## Crystals of space group Imm2: calculated band gaps

The following table gives calculated values for the band gaps of 14 crystals of space group Imm2. The calculations were carried out in GPAW 26.7.0 with PBE0@PBE. The geometry of each crystal was fixed in advance by a relaxation with PBEsol. The mean atomic mass is included for comparison. It is fixed by the formula and is not a computed result.

| crystal | band gap (eV) | mean atomic mass (u) |
|---|---|---|
| Si2Ge7Sn | 1.273 | 68.33 |
| Si3Ge | 1.483 | 39.22 |
| MgPb2TeSe2 | 1.669 | 120.71 |
| Si5Ge | 1.686 | 35.51 |
| Al2GaP2N | 2.228 | 33.27 |
| MgCd2Te3 | 2.668 | 105.32 |
| Al3AsP2 | 2.773 | 36.30 |
| Zn3SeS2 | 3.667 | 56.54 |
| AlGa2N3 | 4.424 | 34.74 |
| Mg2SnH2O5 | 5.016 | 24.93 |
| NaNO2 | 5.202 | 17.25 |
| BaSrZr2O6 | 6.126 | 50.34 |
| Mg2GeH2O5 | 6.333 | 20.33 |
| Mg2SiH2O5 | 6.941 | 15.87 |

Among these crystals, the band gap is largest for Mg2SiH2O5 and smallest for Si2Ge7Sn, with values of 6.941 eV and 1.273 eV respectively. When we compare mean atomic mass and band gap, we find that they tend to move in opposite directions: a higher mean atomic mass mostly goes with a smaller band gap. The trend does not hold for BaSrZr2O6 and Al2GaP2N. Although the mean atomic mass of BaSrZr2O6 is higher (50.34 u compared with 33.27 u), its band gap of 6.126 eV is larger than the 2.228 eV of Al2GaP2N. Averaged over the 5 crystals that contain oxygen, the band gap comes to 5.924 eV, compared with 2.430 eV for the others. The series Mg2SiH2O5 6.941 eV, Mg2GeH2O5 6.333 eV, Mg2SnH2O5 5.016 eV is instructive. Only one element changes, moving down a group of the periodic table, and the band gap falls at every step.

Calculations of this kind do not tell us whether all of these crystals can actually be made. Some of them exist only on paper.